We calculate the net spin moments per atom of 14 crystals that contain sulfur. We use LDA and run the calculations in SIESTA. The table below shows the results. PBE+D3(BJ) provides the relaxed structures. The calculations here start from them. The column of mean atomic mass needs no calculation. The formula determines it.

```
crystal	structure	net moment per atom (μB)	mean atomic mass (u)
ReMoTeS3	P3m1	0.000	84.32
Nb2ReWS8	P3m1	0.000	67.70
ReWMo2S8	P3m1	0.000	68.20
HfReMo2S8	P3m1	0.000	67.76
ZrReMo2S8	P3m1	0.016	60.48
TiReMo2S8	P3m1	0.040	56.87
VSn3Se2S6	P2/m	0.060	63.11
V2TeSeS2	P3m1	0.110	62.10
VMoTe2SeS	P3m1	0.114	85.52
VSnSe2S2	P3m1	0.174	65.29
VSnSe3S	P3m1	0.176	73.10
V2SeS3	P-3m1	0.190	46.17
V2Pt2Se7S	P3m1	0.207	89.74
ZrV2Se5S	P3m1	0.210	68.89
```

Compare the net spin moment per atom with the mean atomic mass. No clear trend links them in this set. Go down the group in the series TiReMo2S8 0.040 μB, ZrReMo2S8 0.016 μB, HfReMo2S8 0.000 μB. The net spin moment per atom goes down step by step. Not every crystal here is known to be makeable. These calculations do not settle that, and some crystals exist only on paper.